Calculated values of mean nearest-neighbour distance, bulk modulus and transverse speed of sound are given for 7 crystals of space group R3m. The calculations used r2SCAN+D3(BJ) in the unnamed plane-wave code.

\begin{tabular}{lrrr}
\hline
crystal & mean nearest-neighbour distance (Å) & bulk modulus (GPa) & transverse speed of sound (km/s) \\
\hline
ZnGaIn3CdO8 & 2.0554 & 159.55 & 2.88 \\
Al2AsP & 2.3889 & 85.22 & 3.95 \\
Zn2Hg2TeSe2S & 2.4913 & 56.22 & 1.67 \\
ZnHgSeS & 2.4395 & 61.75 & 1.75 \\
Sc3ZnGaCdO8 & 2.0321 & 166.87 & 3.54 \\
ZnHgTeSe & 2.5417 & 52.06 & 1.64 \\
In2AsP & 2.5744 & 65.10 & 2.46 \\
\hline
\end{tabular}

The highest transverse speed of sound belongs to Al2AsP and the lowest transverse speed of sound to ZnHgTeSe. As a tendency, a higher bulk modulus goes with a higher transverse speed of sound. For ZnGaIn3CdO8 and Al2AsP the order is different: ZnGaIn3CdO8 has the higher bulk modulus (159.55 GPa versus 85.22 GPa), while its transverse speed of sound (2.88 km/s) is lower than that of Al2AsP (3.95 km/s). Splitting the table, the 3 crystals that contain selenium give a mean transverse speed of sound of 1.69 km/s, and the rest give 3.21 km/s.